Density of states near the Fermi level and net spin moment per atom of films with (001) faces

For 15 films with (001) faces, density of states near the Fermi level and net spin moment per atom were calculated with AM05, using SIESTA 5.4.2. The table gives the results. Geometries were taken from PBEsol relaxations done before these calculations.

| crystal | crystal structure | film | DOS within 0.2 eV of the Fermi level (states/eV per atom) | net moment per atom (μB) |
|---|---|---|---|---|
| Sr2VO4(001) | I4/mmm | 18.8 Å | 0.344 | 0.1 |
| GaMo4S8(001) | F-43m | 14.5 Å | 0.540 | 0.0 |
| MnSi(001) | P2_13 | 8.9 Å | 0.601 | 0.8 |
| VPt4Si2Ge(001) | – | 7 Å, V at the surface | 0.647 | 0.3 |
| TiCr2S4(001) | C2/m | 15.8 Å | 0.648 | 0.5 |
| AlIn2Fe4(001) | – | 10 Å, In at the surface | 0.753 | 1.2 |
| Al3Fe4(001) | – | 10 Å, Al at the surface | 0.760 | 1.1 |
| MnAs(001) | Pnma | 6.0 Å | 0.803 | 1.2 |
| FeCo3(001) | C2/c | 6.1 Å | 1.015 | 1.9 |
| TiAu2(001) | I4/mmm | 8.5 Å | 1.187 | 0.1 |
| CoPt(001) | Pmma | 13.7 Å | 1.188 | 1.2 |
| Fe(001) | bcc | 8.4 Å | 1.311 | 2.6 |
| FeCo(001) | – | 8 Å, Fe at the surface | 1.407 | 2.2 |
| CoRu(001) | – | 8 Å, Ru at the surface | 1.729 | 0.9 |
| MnCo(001) | – | 8 Å, Mn at the surface | 1.968 | 2.1 |

Of all entries, MnCo(001) shows the highest density of states near the Fermi level (1.968 states/eV per atom) and Sr2VO4(001) the lowest (0.344 states/eV per atom). Density of states near the Fermi level and net spin moment per atom tend to rise together. A higher density of states near the Fermi level usually comes with a larger net spin moment per atom. CoRu(001) and FeCo3(001) go against this. CoRu(001) has the higher density of states near the Fermi level (1.729 states/eV per atom against 1.015 states/eV per atom), yet its net spin moment per atom is smaller: 0.9 μB against 1.9 μB. The density of states near the Fermi level of TiAu2(001) (1.187 states/eV per atom) hardly differs from that of CoPt(001) (1.188 states/eV per atom). Their net spin moment per atom, at 0.1 μB and 1.2 μB, differs a good deal.